## Films with (001) faces: mean nearest-neighbour distance and surface energy

Listed below are 14 films with (001) faces together with their mean nearest-neighbour distance and surface energy, as obtained from calculations with SevenNet-l3i5 in SevenNet 0.13.0.

```
crystal       crystal structure    film  mean nearest-neighbour distance (Å)  surface energy (J/m²)
CdAg2(001)                 Immm   9.0 Å                                 2.91                    0.8
YAs(001)              rock salt  11.5 Å                                 2.87                    0.6
AuSn4(001)                 Ccce  13.0 Å                                 2.84                    0.3
RbF(001)              rock salt  17.2 Å                                 2.84                    0.2
InCuAu(001)                Cmcm  11.3 Å                                 2.75                    0.7
Al12Mo(001)                Im-3   3.8 Å                                 2.68                    1.1
MgCuAs(001)              P4/nmm  19.0 Å                                 2.62                    0.5
PdSe2(001)                 Pa-3   6.2 Å                                 2.47                    0.0
Mn2SiGe(001)               P2_1  13.8 Å                                 2.35                    1.6
Ni2SiGe(001)             P2_1/m   5.7 Å                                 2.32                    1.0
NbC(001)              rock salt  17.9 Å                                 2.19                    1.6
ZrTi4N5(001)               Immm   7.6 Å                                 2.04                    2.5
GeO2(001)                rutile   7.3 Å                                 1.85                    1.9
SiO2(001)              P4_12_12   8.9 Å                                 1.60                    1.9
```

Of all crystals listed, CdAg2(001) shows the largest mean nearest-neighbour distance (2.91 Å). At the other end of the range stands SiO2(001), with 1.60 Å. Crystals with a larger mean nearest-neighbour distance tend to have a lower surface energy, although the relation is not strict. Against this tendency, CdAg2(001) has a larger mean nearest-neighbour distance than PdSe2(001) (2.91 Å and 2.47 Å) but a higher surface energy (0.8 J/m² and 0.0 J/m²).